# Calculated change in volume per atom and distance to the site's neighbours of point defects in crystals that contain indium

We list below the change in volume per atom and distance to the site's neighbours of 9 point defects in crystals that contain indium. None of these numbers is measured: all come from MS2 calculations run in GPAW 26.7.0.

```
crystal    crystal structure                                           defect  change in volume (%)  mean distance to neighbours (Å)
In2SbAs                 P3m1                                           25% Zn                -6.997                           2.5617
Ga3InAs4               P-43m                                           25% Si                -0.724                           2.4675
GaIn2P3                I-4m2                        S-doped, cell of 30 atoms                 0.881                           2.6146
Ga2InCuO4              P-6m2                                           25% As                18.862                           2.7548
In2SeS2                   C2                                           25% Br                 9.222                           3.0630
GaInP2                    Cm                                         16.7% Hf                 0.347                           2.5075
InAs             zinc blende                                           25% Pb                 5.469                           2.7708
InSb                   I-4m2  25% Pb, +1.5% biaxial strain in the (001) plane                 3.500                           2.9651
Al5InN6                 P3m1                                          16.7% C                 2.850                           2.0113
```

Of all the crystals in the table, Ga2InCuO4 with 25% As has the largest change in volume per atom, 18.862 %, and In2SbAs with 25% Zn the smallest, -6.997 %. As a rule of thumb, a larger change in volume per atom goes with a larger distance to the site's neighbours in this table, with some exceptions. One exception: Al5InN6 with 16.7% C has a larger change in volume per atom than In2SbAs with 25% Zn (2.850 % against -6.997 %), while its distance to the site's neighbours is smaller (2.0113 Å against 2.5617 Å). Averaged over the 3 crystals that contain arsenic, the change in volume per atom is -0.751 %, compared with 5.944 % for the remaining crystals.